Below are the surface energy and mean nearest-neighbour distance of 10 films that contain titanium. None of these values is measured: each was calculated with PET-OMAD-S, using UPET 0.3.1.

| crystal | crystal structure | film | surface energy (J/m²) | mean nearest-neighbour distance (Å) |
|---|---|---|---|---|
| HfTiTaN3(11-20) | P3m1 | 6.1 Å | 2.6 | 2.0578 |
| HfTiSi2(010) | Pmc2_1 | 5.1 Å | 2.4 | 2.4955 |
| TiCu(100) | P4/nmm | 9.2 Å | 2.3 | 2.5405 |
| TiIrSi2(001) | P2_1/m | 12.0 Å | 2.2 | 2.4007 |
| Ti2Nb5(110) | C2/m | 13.5 Å | 2.1 | 2.6872 |
| Ti2InNi2(100) | P4_2/mnm | 13.7 Å | 1.9 | 2.4920 |
| TiMoN(100) | I-4m2 | 8.5 Å | 1.9 | 2.0193 |
| TiAl(11-20) | WC type | 10.1 Å | 1.7 | 2.7129 |
| TiSe(100) | Pnma | 12.8 Å | 1.5 | 2.4942 |
| HfTi2N3(010) | Immm | 8.7 Å | 1.4 | 2.0843 |

The highest surface energy here is that of HfTiTaN3(11-20), 2.6 J/m², and the lowest is found for HfTi2N3(010), 1.4 J/m². For this set of crystals, the mean nearest-neighbour distance neither rises nor falls consistently with the surface energy.